The following table gathers the density, minimum direct gap and volume per atom of 13 crystals of space group P-43m. All values come from calculations with r2SCAN, carried out in the unnamed code.

```json
[
  {"crystal": "Be4Te3O", "density (g/cm³)": 5.09, "minimum direct gap (eV)": 0.19, "volume per atom (Å³)": 17.72},
  {"crystal": "Y4Sb2S3", "density (g/cm³)": 3.77, "minimum direct gap (eV)": 0.21, "volume per atom (Å³)": 34.03},
  {"crystal": "Y4As2Te3", "density (g/cm³)": 4.30, "minimum direct gap (eV)": 0.30, "volume per atom (Å³)": 38.14},
  {"crystal": "In4As3P", "density (g/cm³)": 5.34, "minimum direct gap (eV)": 0.30, "volume per atom (Å³)": 27.77},
  {"crystal": "MgHg3Te4", "density (g/cm³)": 6.73, "minimum direct gap (eV)": 0.35, "volume per atom (Å³)": 35.05},
  {"crystal": "Na4Zn4AsP3", "density (g/cm³)": 3.78, "minimum direct gap (eV)": 0.89, "volume per atom (Å³)": 19.09},
  {"crystal": "AlB3P4", "density (g/cm³)": 2.75, "minimum direct gap (eV)": 1.22, "volume per atom (Å³)": 13.85},
  {"crystal": "Ga3AlAs4", "density (g/cm³)": 4.88, "minimum direct gap (eV)": 1.30, "volume per atom (Å³)": 22.79},
  {"crystal": "Mg3HgTe4", "density (g/cm³)": 4.76, "minimum direct gap (eV)": 1.56, "volume per atom (Å³)": 34.19},
  {"crystal": "Be4S3O", "density (g/cm³)": 2.51, "minimum direct gap (eV)": 2.98, "volume per atom (Å³)": 12.24},
  {"crystal": "Hf3TiO8", "density (g/cm³)": 9.18, "minimum direct gap (eV)": 3.98, "volume per atom (Å³)": 10.72},
  {"crystal": "ScB3N4", "density (g/cm³)": 3.55, "minimum direct gap (eV)": 3.99, "volume per atom (Å³)": 7.80},
  {"crystal": "Hf3SnO8", "density (g/cm³)": 9.79, "minimum direct gap (eV)": 4.75, "volume per atom (Å³)": 11.05}
]
```

The minimum direct gap is largest for Hf3SnO8, where it reaches 4.75 eV, and smallest for Be4Te3O, where it comes to 0.19 eV. In most cases, a crystal with a larger volume per atom has a smaller minimum direct gap, though this should be read as a tendency rather than a strict rule. Looking closely, Mg3HgTe4 and Be4Te3O do not fit the pattern. The volume per atom is 34.19 Å³ for Mg3HgTe4 and 17.72 Å³ for Be4Te3O, while the minimum direct gap is 1.56 eV for Mg3HgTe4 and 0.19 eV for Be4Te3O, so the minimum direct gap of Mg3HgTe4 is larger. The 4 crystals that contain oxygen have a mean minimum direct gap of 2.98 eV, while the remaining ones average 1.12 eV.